Listed below are 10 films with (100) faces with their surface energy and work function. All values were calculated with PBEsol, using GPAW.

| crystal | crystal structure | film | surface energy (J/m²) | work function (eV) |
|---|---|---|---|---|
| CoNi4(100) | C2/m | 3.5 Å | 2.74 | 5.00 |
| CoPtSiGe(100) | P2_1 | 14.3 Å | 0.94 | 4.74 |
| AuRuGe2(100) | Pmn2_1 | 5.5 Å | 1.40 | 4.69 |
| ZnCu6(100) | C2/m | 15.4 Å | 1.85 | 4.67 |
| AlGa4Bi5(100) | Imm2 | 6.7 Å | 0.44 | 4.38 |
| MnFe6(100) | C2/m | 4.4 Å | 3.13 | 4.35 |
| TiPt(100) | Pmma | 13.7 Å | 2.07 | 4.16 |
| CeGa2Pd2(100) | P4/nmm | 4.2 Å | 1.28 | 4.06 |
| Sc4InN5(100) | C2/m | 4.6 Å | 3.40 | 3.67 |
| NaSn2(100) | Fmmm | 4.7 Å | 0.33 | 3.66 |

The work function ranges from 3.66 eV for NaSn2(100) to 5.00 eV for CoNi4(100). There is no clear relation between the work function and the surface energy in this table. AlGa4Bi5(100) (4.38 eV) and MnFe6(100) (4.35 eV) are close in work function, yet their surface energy values, 0.44 J/m² and 3.13 J/m², differ clearly.